Calculated distance to the site's neighbours, change in volume per atom and density of states near the Fermi level for point defects in crystals that contain fluorine

Below are distance to the site's neighbours, change in volume per atom and density of states near the Fermi level for 12 point defects in crystals that contain fluorine. The values come from PBEsol calculations run in VASP 6.6.1.

```
crystal   crystal structure                      defect  mean distance to neighbours (Å)  change in volume (%)  DOS within 0.4 eV of the Fermi level (states/eV per atom)
KCuF3      cubic perovskite                      25% Au                            2.181                 7.889                                                       0.30
KNb4O5F              P4/mmm                       10% B                            2.116                 1.777                                                       0.35
CuSnPF               P4/mmm                      25% Ag                            2.367                 1.616                                                       0.16
Ti2BrNF2               Pmmm                      25% Te                            2.690                 1.484                                                       0.35
Ag2F              CdI2 type  Au-doped, cell of 27 atoms                            2.652                 0.246                                                       0.12
NbSF2                P4/mmm                    12.5% Ta                            2.004                 0.056                                                       0.45
Na2LiF4              spinel                    12.5% In                            2.093                −0.152                                                       1.25
TaTeF2               P4/mmm  Sb-doped, cell of 32 atoms                            2.694                −0.246                                                       0.52
Cu2NF                 P-4m2                     12.5% C                            1.873                −0.335                                                       0.34
RbAgF3               I4/mcm                     16.7% O                            1.963                −0.425                                                       0.37
Rb2KVF6               Fm-3m                     16.7% O                            1.651                −1.291                                                       0.07
InH2F                P4/mmm   O-doped, cell of 32 atoms                            2.014                −1.632                                                       0.12
```

The density of states near the Fermi level ranges from 0.07 states/eV per atom for Rb2KVF6 with 16.7% O to 1.25 states/eV per atom for Na2LiF4 with 12.5% In. Here the density of states near the Fermi level varies without a clear connection to the distance to the site's neighbours. With distance to the site's neighbours values of 2.116 Å and 2.093 Å, KNb4O5F with 10% B and Na2LiF4 with 12.5% In are almost alike. In density of states near the Fermi level they are not: 0.35 states/eV per atom against 1.25 states/eV per atom.